**Table of density and band gap for crystals that contain chlorine**

For 7 crystals that contain chlorine, the density and band gap were calculated with PBEsol using VASP 6.6.1, and the results are given below. The mean atomic mass requires no calculation beyond the formula itself.

| crystal | structure | density (g/cm³) | mean atomic mass (u) | band gap (eV) |
|---|---|---|---|---|
| TlCl | CsCl type | 7.5 | 119.91 | 1.8 |
| CsCl | rock salt | 3.4 | 84.18 | 4.8 |
| YCuCl4 | P4/mmm | 3.8 | 49.04 | 0.8 |
| KCl | NiAs type | 2.0 | 37.27 | 5.0 |
| NaCl | P6_3/mmc | 1.8 | 29.22 | 4.7 |
| LiCl | rock salt | 2.2 | 21.20 | 6.3 |
| LiCl | I4/mmm | 1.8 | 21.20 | 6.3 |

The mean atomic mass generally runs against the band gap: a larger band gap mostly comes with a lower mean atomic mass. Compare TlCl and YCuCl4: the band gap is 1.8 eV for TlCl and 0.8 eV for YCuCl4, yet the mean atomic mass of TlCl, 119.91 u, is higher than that of YCuCl4, 49.04 u.